Computed elastic constant C12, shear modulus and transverse speed of sound for crystals that contain carbon

The table lists the elastic constant C12, shear modulus and transverse speed of sound of 16 crystals that contain carbon. All values were calculated with PET-OMat-S in UPET.

```
crystal      structure  C12 (GPa)  shear modulus (GPa)  transverse speed of sound (km/s)
Ti4MoCN4           R3m      165.9                145.2                              4.91
NbAlC2            R-3m      111.6                130.2                              4.82
Ti3Cr3Al2C4       P3m1       90.9                107.9                              4.74
YNbC2             R-3m      101.3                138.1                              4.64
Ti6CrGeC4        P-6m2      118.6                104.4                              4.48
HfNbC2          P4/mmm      169.8                178.0                              4.16
HfTaNb2C4          R3m      150.3                171.6                              4.02
Hf3NbC4           R-3m      121.8                174.4                              3.90
Mg2Fe3Co3C2       P4mm       68.3                 96.0                              3.89
HfCrC2          P4/mmm      174.8                139.2                              3.79
Sc2Co3Ru3C2      P-4m2      116.6                111.5                              3.75
Ta2NbC3            P-6      194.5                120.4                              3.31
WMoC               R3m      164.7                109.0                              2.90
Ta8Si7C          Fm-3m       94.2                 49.1                              2.17
Hf2C         CdI2 type       72.9                 49.0                              1.99
GaCd3C           Pm-3m       45.8                 10.6                              1.25
```

By elastic constant C12, Ta2NbC3 comes out on top with 194.5 GPa and GaCd3C at the bottom with 45.8 GPa. As a rule, a higher elastic constant C12 comes with a higher shear modulus here, with some exceptions. Ta2NbC3 and Hf3NbC4 run the other way. The elastic constant C12 of Ta2NbC3, at 194.5 GPa, is higher than the 121.8 GPa of Hf3NbC4, yet the shear modulus of Ta2NbC3 is lower, at 120.4 GPa against 174.4 GPa. Likewise, WMoC has a higher elastic constant C12 than YNbC2, at 164.7 GPa against 101.3 GPa, and still a lower shear modulus, at 109.0 GPa against 138.1 GPa.